### Table of transverse speed of sound, elastic constant C44 and elastic constant C12 for crystals with the rock-salt structure

Calculations with HSE06, performed in the unnamed plane-wave code, provide the transverse speed of sound, elastic constant C44 and elastic constant C12 of the 8 crystals with the rock-salt structure shown below.

| crystal | transverse speed of sound (km/s) | C44 (GPa) | C12 (GPa) |
|---|---|---|---|
| PbS | 2.1 | 21.77 | 18.00 |
| MgTe | 2.6 | 32.83 | 27.35 |
| MgSe | 3.3 | 46.37 | 36.87 |
| TaGe | 2.5 | 38.24 | 49.03 |
| CdS | 2.5 | 37.05 | 55.06 |
| TaB | 3.6 | 136.64 | 106.39 |
| ZrC | 5.2 | 175.40 | 109.10 |
| GaN | 4.7 | 236.52 | 185.94 |

Of the crystals listed, GaN has the highest elastic constant C12, at 185.94 GPa, and PbS has the lowest, at 18.00 GPa. Across the table, the elastic constant C44 is usually higher where the elastic constant C12 is higher. The tendency does not hold for CdS and MgSe: CdS has the higher elastic constant C12 of the two, 55.06 GPa against 36.87 GPa, but its elastic constant C44, 37.05 GPa, is lower than that of MgSe, 46.37 GPa.